Electron affinity, surface energy and band gap for a set of films with (110) faces that contain germanium

Calculations with r2SCAN in the unnamed code supply the electron affinity, surface energy and band gap of 13 films with (110) faces that contain germanium, and these values make up the table below.

| crystal | crystal structure | film | electron affinity (eV) | surface energy (J/m²) | band gap (eV) |
|---|---|---|---|---|---|
| Mg2Ge(110) | antifluorite | 9.0 Å | 3.321 | 0.862 | 0.614 |
| Ga2GeTe(110) | I-42d | 8.4 Å | 3.976 | 0.597 | 0.875 |
| TiPtGe(110) | half-Heusler | 4.2 Å | 4.089 | 1.955 | 0.234 |
| In2GeTe(110) | I-42d | 6.8 Å | 4.236 | 0.476 | 0.617 |
| ZrGeTe4(110) | Cmc2_1 | 3.9 Å | 3.760 | 0.358 | 1.487 |
| GeO2(110) | rutile | 6.3 Å | 5.833 | 0.954 | 2.622 |
| CdGeAs2(110) | I-42d | 16.8 Å | 4.384 | 0.588 | 0.804 |
| GeSn4Te5(110) | I4 | 13.9 Å | 3.555 | 0.216 | 1.010 |
| In2Ge2O7(110) | C2/m | 15.7 Å | 5.341 | 1.001 | 2.371 |
| TiNiGe(110) | half-Heusler | 7.9 Å | 4.051 | 2.397 | 0.172 |
| SiGeO4(110) | C222_1 | 10.0 Å | 3.873 | 1.257 | 4.550 |
| ThGeO4(110) | I4_1/amd | 12.8 Å | 3.161 | 1.188 | 4.172 |
| SrGeF6(110) | Fm-3m | 14.9 Å | 2.544 | 0.583 | 5.730 |

The highest surface energy in the table belongs to TiNiGe(110) (2.397 J/m²), the lowest to GeSn4Te5(110) (0.216 J/m²). No consistent connection between the electron affinity and the surface energy can be discerned in these data.